Calculated change in volume per atom, density of states near the Fermi level and substitution energy of point defects in crystals that contain nitrogen

Calculated change in volume per atom, density of states near the Fermi level and substitution energy are given for 10 point defects in crystals that contain nitrogen, using PBEsol as implemented in the unnamed code.

| crystal | crystal structure | defect | change in volume (%) | DOS within 0.4 eV of the Fermi level (states/eV per atom) | substitution energy (eV) |
|---|---|---|---|---|---|
| Zr4HfN4 | I4/m | Ta-doped, cell of 36 atoms | -0.699 | 0.39 | 0.8 |
| Hf3TiN4 | C2/m | B-doped, cell of 48 atoms | 0.756 | 0.34 | 2.4 |
| Ga2In2AsN3 | R3m | Pb-doped, cell of 32 atoms | 1.510 | 0.13 | 2.0 |
| Ta2CN | Cmc2_1 | S-doped, cell of 32 atoms | 2.554 | 0.48 | 1.1 |
| ZrN | rock salt | In-doped, cell of 32 atoms | 0.537 | 0.30 | 5.3 |
| NbN | NiAs type | Se-doped, cell of 36 atoms | 3.768 | 0.24 | 5.6 |
| MoN | P6_3/mmc | Ga-doped, cell of 32 atoms | 0.512 | 0.39 | 2.2 |
| VMoN2 | P-6m2 | Sb-doped, cell of 36 atoms | 3.426 | 0.48 | 6.9 |
| HfN | NiAs type | O-doped, cell of 48 atoms | 0.040 | 0.25 | -1.3 |
| ZrHfN2 | P-6m2 | Mo-doped, cell of 36 atoms | -1.051 | 0.27 | 3.0 |

The tabulated values show no consistent link between density of states near the Fermi level and change in volume per atom. The defects considered are neutral. Their energies are given for atoms exchanged with the pure elements.